## Calculated degree of spin polarisation near the Fermi level and net spin moment per atom: crystals of four elements

Here 13 crystals of four elements are listed with degree of spin polarisation near the Fermi level and net spin moment per atom. These values were calculated in SIESTA with vdW-DF. These calculations start from structures relaxed with PBEsol. Mean atomic masses come from the chemical formula alone.

```
crystal     structure  degree of spin polarisation (%)  mean atomic mass (u)  net moment per atom (μB)
MnFeNi3Pt3       Pmm2                               28                   109                      1.22
MnInNiAu        F-43m                               31                   106                      1.00
CoNi2PtMo4     P4/mmm                                2                    94                      0.11
FeCoNiPt         Pmmm                               43                    92                      1.38
TiCrCo2Sb2        R3m                              100                    77                      0.33
MnFeNi3Pd3       Pmm2                               45                    76                      1.20
Fe4CoNi2Pt     P4/mmm                               34                    74                      1.68
Fe4Co2NiPd       P4mm                               69                    63                      1.92
AlCoCuRu         P4mm                               35                    63                      0.34
MnFeCo3Ni3       Pmm2                                4                    58                      1.32
MnFeCo3Ni3      P-4m2                                6                    58                      1.41
Hf2Ti2VN5        Imm2                               15                    57                      0.11
KNaCoF4          I4mm                              100                    28                      0.43
```

The 9 crystals that contain nickel have a mean degree of spin polarisation near the Fermi level of 29 %. For the others the mean is 62 %. The net spin moment per atom does not follow the degree of spin polarisation near the Fermi level in any clear way here.

A calculated crystal need not be one that can be made. Several of these exist only on paper.